SevenNet 0.13.0 was used with SevenNet-0 to calculate the maximum zone-centre phonon frequency without LO shift, minimum optical phonon frequency, mean nearest-neighbour distance and density of 10 crystals of space group Pmm2 that contain oxygen. The table gives the results.

```
crystal     max. phonon at Γ, no LO shift (cm⁻¹)  min. optical phonon at Γ (cm⁻¹)  mean nearest-neighbour distance (Å)  density (g/cm³)
BaSrZrPbO6                                706.56                           -99.06                                 2.25              6.6
BaSrSnPbO6                                676.52                          -123.03                                 2.24              7.0
BaSrHfPbO6                                718.73                          -101.87                                 2.24              7.7
Sr2SnPbO6                                 662.15                           -50.30                                 2.20              6.6
Ba2NbBiO6                                 727.79                          -144.04                                 2.15              6.1
ZrNbPb2O6                                 587.84                           -75.75                                 2.12              7.9
Sr2NbBiO6                                 747.30                           -84.66                                 2.11              5.4
Ca2NbBiO6                                 778.02                          -152.51                                 2.07              4.7
ZrHfGe2O6                                 735.49                          -263.05                                 2.05              6.0
WMoO6                                     845.14                          -189.42                                 1.85              5.4
```

The mean nearest-neighbour distance tends to fall as the maximum zone-centre phonon frequency without LO shift rises. It is mostly smaller where the maximum zone-centre phonon frequency without LO shift is higher. BaSrHfPbO6 is an exception. Its maximum zone-centre phonon frequency without LO shift is higher than that of ZrNbPb2O6, 718.73 cm⁻¹ against 587.84 cm⁻¹. Yet its mean nearest-neighbour distance is larger, 2.24 Å against 2.12 Å. The mean nearest-neighbour distance rises steadily down the group: Ca2NbBiO6 2.07 Å, Sr2NbBiO6 2.11 Å, Ba2NbBiO6 2.15 Å.

Read negative phonon frequencies in the table as imaginary. Where they occur, the structure is not stable in this form.